Calculated density of states near the Fermi level and volume per atom of crystals that contain indium

This table holds calculated density of states near the Fermi level and volume per atom for 15 crystals that contain indium. The method is r2SCAN+SOC, and the program is the unnamed code. The column of mean atomic mass follows directly from each formula.

| crystal | structure | mean atomic mass (u) | DOS within 0.2 eV of the Fermi level (states/eV per atom) | volume per atom (Å³) |
|---|---|---|---|---|
| Ga3InBSb5 | R3m | 94 | 0.042 | 27.9 |
| AlIn3PN3 | P3m1 | 56 | 0.074 | 16.4 |
| InCu5 | R32 | 72 | 0.283 | 13.0 |
| InCu6Sn | P-6m2 | 77 | 0.290 | 13.9 |
| In3Ni2 | P-3m1 | 92 | 0.333 | 17.6 |
| InCd2N | R-3m | 88 | 0.351 | 18.7 |
| In3Au2 | P-3m1 | 148 | 0.356 | 23.0 |
| In3Cu2 | P-3m1 | 94 | 0.363 | 19.2 |
| LuIn3 | Cu3Au type | 130 | 0.414 | 23.7 |
| In2BSb3 | P-3m1 | 101 | 0.426 | 24.6 |
| InSb | rock salt | 118 | 0.552 | 28.3 |
| La3InO | Pm-3m | 110 | 0.630 | 26.3 |
| In2Ni3Sb | P6/mmm | 88 | 0.655 | 17.0 |
| LaInPt | P-62m | 150 | 0.671 | 23.9 |
| La3In | Cu3Au type | 133 | 1.378 | 32.7 |

The largest volume per atom belongs to La3In (32.7 Å³), the smallest to InCu5 (13.0 Å³). By and large, the crystals with the higher mean atomic mass are also those with the larger volume per atom. Against this tendency, the mean atomic mass of In3Au2 exceeds that of Ga3InBSb5 (148 u against 94 u), while its volume per atom is smaller: 23.0 Å³ against 27.9 Å³. The tendency also fails for LaInPt and InSb. Although the mean atomic mass of LaInPt is higher (150 u against 118 u), its volume per atom is smaller (23.9 Å³ against 28.3 Å³).